Computed mean nearest-neighbour distance and density for crystals that contain hafnium

Below are calculated values for 15 crystals that contain hafnium. The table gives the mean nearest-neighbour distance and density, computed with PET-MAD-S 1.6 in UPET. Unlike the other columns, the mean atomic mass was not calculated. It is taken from the formula.

```
crystal              mean nearest-neighbour distance (Å)  density (g/cm³)  mean atomic mass (u)
YHfCoNi (Pmc2_1)                                    2.61             9.09                  96.3
HfTiO4 (I4_1/amd)                                   1.85             6.62                  48.4
Zr3HfN4 (I4/mmm)                                    2.28             8.77                  63.5
HfTiNb2O8 (Pm)                                      1.99             6.41                  45.0
HfTi5Si6 (Pmmm)                                     2.61             5.41                  48.9
Hf5CN4 (C2/m)                                       2.25            13.49                  96.0
ZrHf2Pb3O9 (P4/mmm)                                 2.24             9.48                  80.9
Hf4CN3 (C2/m)                                       2.25            13.44                  96.0
Hf3TiO8 (P4/mmm)                                    2.15             9.48                  59.3
HfRuN2 (P-6m2)                                      2.20            11.95                  76.9
HfSi2SnO8 (I-4m2)                                   1.70             6.21                  40.1
Hf2TaNbV8 (R3m)                                     2.66             9.15                  86.5
HfSi2C3 (P3m1)                                      1.92             6.16                  45.1
HfNi (Cmcm)                                         2.64            12.33                 118.6
HfTa (Cm)                                           2.86            14.87                 179.7
```

The mean nearest-neighbour distance ranges from 1.70 Å for HfSi2SnO8 to 2.86 Å for HfTa. The mean nearest-neighbour distance and the mean atomic mass tend to rise together. A larger mean nearest-neighbour distance usually comes with a higher mean atomic mass. HfTi5Si6 and ZrHf2Pb3O9 go against this. HfTi5Si6 has a larger mean nearest-neighbour distance (2.61 Å against 2.24 Å), yet its mean atomic mass is lower (48.9 u against 80.9 u). Hf2TaNbV8 and YHfCoNi also break the trend. Hf2TaNbV8 has the larger mean nearest-neighbour distance (2.66 Å against 2.61 Å), but its mean atomic mass is lower (86.5 u against 96.3 u). The mean nearest-neighbour distance of HfTi5Si6 is 2.61 Å, close to the 2.64 Å of HfNi. The mean atomic mass, however, is 48.9 u for HfTi5Si6 and 118.6 u for HfNi.